**Table of net spin moment per atom, density of states near the Fermi level and work function for films with (010) faces**

In this exercise we look at 14 films with (010) faces. Their net spin moment per atom, density of states near the Fermi level and work function were calculated with PBEsol, using VASP 6.6.1, and are listed in the table.

| crystal | crystal structure | film | net moment per atom (μB) | DOS within 0.2 eV of the Fermi level (states/eV per atom) | work function (eV) |
|---|---|---|---|---|---|
| FeNiB2(010) | P2_1/m | 6.0 Å | 0.13 | 0.61 | 5.157 |
| FeTe2(010) | – | 9 Å, Te at the surface | 0.30 | 0.98 | 4.761 |
| CrPbO4(010) | Cmmm | 13.4 Å | 0.32 | 0.42 | 5.912 |
| Ni3Pd(010) | P2_1/m | 5.4 Å | 0.62 | 1.63 | 4.970 |
| Fe2CoNi3B3(010) | – | 8 Å, Co at the surface | 0.63 | 0.83 | 4.323 |
| FeNiB(010) | Ima2 | 7.5 Å | 0.80 | 0.81 | 4.043 |
| CoNiPt(010) | Imm2 | 7.2 Å | 0.99 | 1.40 | 5.027 |
| FeNiPd(010) | Imm2 | 5.3 Å | 1.38 | 1.23 | 4.629 |
| MnCoSi(010) | Pnma | 3.6 Å | 1.47 | 0.83 | 4.588 |
| Fe3NiPdPt(010) | Amm2 | 5.5 Å | 1.74 | 0.93 | 4.862 |
| Fe3CoNiPd(010) | Amm2 | 7.3 Å | 1.82 | 1.04 | 4.667 |
| Fe3Ni2(010) | Fmmm | 7.5 Å | 1.82 | 1.03 | 4.819 |
| MnFe2Co3(010) | – | 12 Å, Mn at the surface | 2.24 | 0.99 | 4.878 |
| Fe5Co(010) | Cmmm | 17.9 Å | 2.32 | 0.79 | 4.956 |

The net spin moment per atom ranges from 0.13 μB for FeNiB2(010) to 2.32 μB for Fe5Co(010). No clear connection between net spin moment per atom and density of states near the Fermi level appears among the crystals listed. Grouping the crystals helps here: the 3 that contain boron have a mean net spin moment per atom of 0.52 μB, the rest a mean of 1.37 μB. Take Ni3Pd(010) (net spin moment per atom 0.62 μB, density of states near the Fermi level 1.63 states/eV per atom) and Fe2CoNi3B3(010) (net spin moment per atom 0.63 μB, density of states near the Fermi level 0.83 states/eV per atom): nearly the same net spin moment per atom, but clearly different density of states near the Fermi level.